The table below lists the lattice parameter a and bulk modulus of 7 crystals with the zinc-blende structure, calculated with AFQMC in the unnamed plane-wave code.

| crystal | a (Å) | bulk modulus (GPa) |
|---|---|---|
| BeO | 3.82 | 225 |
| BP | 4.53 | 170 |
| GeC | 4.57 | 193 |
| MgO | 4.57 | 132 |
| BAs | 4.78 | 142 |
| GaAs | 5.65 | 84 |
| AlAs | 5.68 | 79 |

AlAs has the largest lattice parameter a, 5.68 Å, and BeO the smallest, 3.82 Å. Compare the lattice parameter a and bulk modulus columns: a larger lattice parameter a tends to go with a lower bulk modulus. BP and GeC break the rule: GeC has a larger lattice parameter a (4.57 Å against 4.53 Å) and still a higher bulk modulus (193 GPa against 170 GPa). Averaged over the 3 crystals that contain arsenic, the lattice parameter a is 5.37 Å. The remaining crystals average 4.37 Å. Not every group series is steady: BAs 4.78 Å, AlAs 5.68 Å, GaAs 5.65 Å. Here the lattice parameter a neither rises nor falls all the way.